# Minimum optical phonon frequency and density of elemental crystals

This table brings together 10 elemental crystals and reports their minimum optical phonon frequency and density, which we compute with CHGNet 0.3.0 in the chgnet package.

```
crystal      min. optical phonon at Γ (cm⁻¹)  density (g/cm³)
Si (C2/m)                                125              2.2
Mg (hcp)                                  86              1.8
B (R-3m)                                  88              2.5
C (Cmcm)                                 168              3.2
Pd (hcp)                                  69             11.5
Lu (hcp)                                  42              9.7
Hf (P6/mmm)                              −44             13.4
Y (hcp)                                   46              4.5
Tc (hcp)                                 −34             11.2
Co (Fd-3m)                              −172              8.6
```

Mg has the lowest density of the set and Hf the highest, with 1.8 g/cm³ and 13.4 g/cm³. Crystals with a higher density tend to have a lower minimum optical phonon frequency. One exception involves C and Mg. Although C has the higher density, with 3.2 g/cm³ against 1.8 g/cm³, its minimum optical phonon frequency of 168 cm⁻¹ is higher than that of Mg, 86 cm⁻¹. In the phonon table, a negative frequency stands for an imaginary mode, and such a mode shows that the structure is not stable in this form.